We calculated the minimum direct gap, effective hole mass and effective electron mass of 8 crystals of space group P3m1 with PBEsol, using GPAW with local orbitals, and collected the results in the table below. The mean atomic mass column is derived from the formula alone and is not part of the computed results.

| crystal | mean atomic mass (u) | minimum direct gap (eV) | hole mass (mₑ) | electron mass (mₑ) |
|---|---|---|---|---|
| AlIn2As2P | 73 | 0.5 | 0.107 | 0.044 |
| Cd3HgSeS3 | 89 | 0.4 | 0.151 | 0.053 |
| ZnHgS2 | 83 | 0.4 | 0.165 | 0.062 |
| CaZnHgTe3 | 115 | 0.4 | 0.284 | 0.060 |
| ZnPbTeSe | 120 | 1.0 | 0.337 | 0.350 |
| BeCdSeS | 58 | 0.9 | 0.343 | 0.148 |
| CdPbTeSe | 132 | 1.1 | 0.372 | 0.332 |
| ZnBeS2 | 35 | 3.1 | 0.544 | 0.449 |

The effective hole mass and the minimum direct gap mostly move together here. A crystal with a larger effective hole mass usually also has a larger minimum direct gap. One exception is ZnHgS2 compared with AlIn2As2P: ZnHgS2 has the larger effective hole mass of the two (0.165 mₑ against 0.107 mₑ), yet its minimum direct gap is smaller (0.4 eV against 0.5 eV). Among the 3 crystals that contain mercury, the mean minimum direct gap comes to 0.4 eV. The other crystals reach a mean of 1.3 eV.